## Computed work function and surface energy of films with (110) faces

Tabulated are calculated work function and surface energy (PBE, CP2K) for 14 films with (110) faces.

| crystal | crystal structure | film | work function (eV) | surface energy (J/m²) |
|---|---|---|---|---|
| GaIr(110) | CsCl type | 6.5 Å | 5.07 | 1.25 |
| AlRh(110) | CsCl type | 10.6 Å | 4.96 | 1.82 |
| W2Mo5(110) | C2/m | 8.7 Å | 4.36 | −260.41 |
| ZnNiCuPt(110) | Pmm2 | 4.3 Å | 4.98 | 1.35 |
| TiAl(110) | P4/mmm | 6.0 Å | 4.13 | 1.71 |
| Ir(110) | fcc | 4.1 Å | 4.77 | 2.96 |
| TaNb3(110) | Fm-3m | 7.0 Å | 4.89 | 2.22 |
| W(110) | bcc | 8.9 Å | 4.81 | 3.34 |
| CoCuAs4(110) | P-1 | 11.6 Å | 4.86 | 0.40 |
| Li3Hg(110) | Fm-3m | 4.6 Å | 3.10 | 0.58 |
| TiSiGe(110) | F222 | 8.5 Å | 3.98 | 1.83 |
| Al3InCu2(110) | Fmm2 | 8.7 Å | 4.32 | 0.85 |
| AuPd(110) | P4/nmm | 8.1 Å | 5.21 | 1.28 |
| LuH2(110) | fluorite | 7.0 Å | 1.88 | 1.25 |

Extremes of work function: AuPd(110) at 5.21 eV and LuH2(110) at 1.88 eV. Across the table, the work function gives little indication of the surface energy. Despite similar work functions, 4.36 eV and 4.32 eV, the surface energy of W2Mo5(110) (−260.41 J/m²) differs clearly from that of Al3InCu2(110) (0.85 J/m²).